Density, mean nearest-neighbour distance and formation energy computed for crystals that contain molybdenum

This entry recorded the density, mean nearest-neighbour distance and formation energy of 14 crystals that contain molybdenum. All values were calculated at the PBEsol level with VASP.

| crystal | structure | density (g/cm³) | mean nearest-neighbour distance (Å) | formation energy (eV/atom) |
|---|---|---|---|---|
| Zr2TiMo2N5 | R-3m | 7.799 | 2.17 | -1.282 |
| W6Mo | C2/m | 18.145 | 2.73 | -0.001 |
| HfMo3N4 | P-3m1 | 10.621 | 2.18 | -0.843 |
| K2TiMoO6 | P4/mmm | 4.417 | 2.08 | -2.375 |
| HfMoAs4 | Cm | 8.879 | 2.60 | -0.524 |
| Ni8WMo | P4/m | 11.064 | 2.50 | -0.118 |
| ReWMo2As4P4 | P1 | 8.783 | 2.36 | -0.320 |
| MoTeO6 | Pmm2 | 4.845 | 1.85 | -1.389 |
| TaNbMo2 | C2/m | 11.843 | 2.74 | -0.094 |
| TaMoN2 | P-6 | 11.539 | 2.05 | -0.924 |
| VAlMoGe3 | Cm | 7.425 | 2.63 | -0.225 |
| WMoGe2 | P2_1 | 11.642 | 2.49 | -0.068 |
| TaWMo2 | P2/m | 14.508 | 2.73 | -0.092 |
| Mg2CrMoN4 | P-6m2 | 5.791 | 2.07 | -0.974 |

The mean nearest-neighbour distance ranged from 1.85 Å for MoTeO6 to 2.74 Å for TaNbMo2. Crystals with a larger mean nearest-neighbour distance tended to have a higher formation energy as well.

An exception was VAlMoGe3: its mean nearest-neighbour distance of 2.63 Å was larger than the 2.49 Å of WMoGe2, yet its formation energy, -0.225 eV/atom, was lower than that of WMoGe2, -0.068 eV/atom. Zr2TiMo2N5 and TaMoN2 likewise did not follow the tendency: with 2.17 Å against 2.05 Å, Zr2TiMo2N5 had the larger mean nearest-neighbour distance, while its formation energy was lower, at -1.282 eV/atom against -0.924 eV/atom for TaMoN2. These calculations gave no evidence on whether all the crystals can be made, and some are known only on paper.